Calculated effective hole mass, density and band gap of crystals that contain oxygen

For 9 crystals that contain oxygen, the effective hole mass, density and band gap were computed at the LDA level with SIESTA. The results are collected in the table.

| crystal | structure | hole mass (mₑ) | density (g/cm³) | band gap (eV) |
|---|---|---|---|---|
| BaTaNO2 | P4mm | 0.47 | 8.95 | 0.612 |
| WMoO6 | P4cc | 1.73 | 6.07 | 0.680 |
| SnSiO4 | P321 | 1.40 | 3.04 | 2.054 |
| ZrTiO4 | P2_1/c | 2.60 | 5.01 | 2.135 |
| Ga2O3 | R-3c | 1.37 | 6.52 | 2.805 |
| YInGe2O7 | C2 | 1.24 | 5.31 | 2.820 |
| Mg2GeO4 | spinel | 0.89 | 4.44 | 3.166 |
| Y2TaNbO8 | P2 | 1.75 | 6.83 | 3.445 |
| ZrHfO4 | P2_1/c | 2.05 | 7.52 | 3.612 |

Among the crystals listed, BaTaNO2 has the highest density, at 8.95 g/cm³, and SnSiO4 the lowest, at 3.04 g/cm³. The band gap and the density do not appear to be related in any clear way here.